## Calcium-doped crystals: calculated substitution energy and change in volume per atom

This table holds the substitution energy and change in volume per atom that I calculated for 12 calcium-doped crystals. The calculations were done with SevenNet-l3i5 in SevenNet.

| crystal | crystal structure | defect | substitution energy (eV) | change in volume (%) |
|---|---|---|---|---|
| Co | fcc | Ca-doped, cell of 27 atoms | 1.83 | 3.285 |
| LiNbO2 | P6_3/mmc | Ca-doped, cell of 32 atoms | -0.70 | 3.147 |
| ZnS | wurtzite | Ca-doped, cell of 36 atoms | -1.71 | 2.585 |
| InSb | zinc blende | Ca-doped, cell of 32 atoms | -0.70 | 0.953 |
| BaNb4O6 | P4/mmm | Ca-doped, cell of 44 atoms | 0.67 | -0.530 |
| SrZrPI | R3m | Ca-doped, cell of 28 atoms | 0.00 | -0.824 |
| SrO | rock salt | Ca-doped, cell of 32 atoms | -0.24 | -1.208 |
| SrGa2 | P6/mmm | Ca-doped, cell of 24 atoms | 0.11 | -1.376 |
| BaO | NiAs type | Ca-doped, cell of 36 atoms | -0.12 | -1.734 |
| RbZn4As3 | P4/mmm | Ca-doped, cell of 32 atoms | -0.46 | -2.098 |
| YSb | zinc blende | Ca-doped, cell of 32 atoms | -0.69 | -2.141 |
| KLaF4 | Pmn2_1 | Ca-doped, cell of 24 atoms | -0.50 | -3.834 |

Within this set, the change in volume per atom does not follow the substitution energy in any recognizable manner. Defect energies are for neutral defects, with atoms exchanged with the pure elements.